Crystals of space group I4mm that contain antimony: longitudinal speed of sound and density

For 9 crystals of space group I4mm that contain antimony, the longitudinal speed of sound and density were calculated with MACE-MPA-0 in MACE and are given below.

| crystal | longitudinal speed of sound (km/s) | density (g/cm³) |
|---|---|---|
| BaSr2CaSb2O | 3.7 | 4.628 |
| Sr4Pd8BiSbAs4P2 | 3.6 | 7.480 |
| ScGaInSb3 | 3.5 | 5.985 |
| InCu2Au2Sb | 3.1 | 11.121 |
| BaCa3Sb2O | 4.1 | 4.281 |
| Ba2Ca2BiSbS | 3.5 | 4.651 |
| Ca4SbAs | 4.6 | 3.303 |
| LaInRh2Sb | 3.5 | 8.540 |
| BaSr3Sb2O | 3.8 | 4.868 |

The density ranges from 3.303 g/cm³ for Ca4SbAs to 11.121 g/cm³ for InCu2Au2Sb. A higher density mostly goes with a lower longitudinal speed of sound. Compare Sr4Pd8BiSbAs4P2 and Ba2Ca2BiSbS: density 7.480 g/cm³ and 4.651 g/cm³, longitudinal speed of sound 3.6 km/s and 3.5 km/s. Despite the higher density, Sr4Pd8BiSbAs4P2 has the higher longitudinal speed of sound. The 3 crystals that contain indium have a mean density of 8.549 g/cm³. For the others, the mean is 4.869 g/cm³.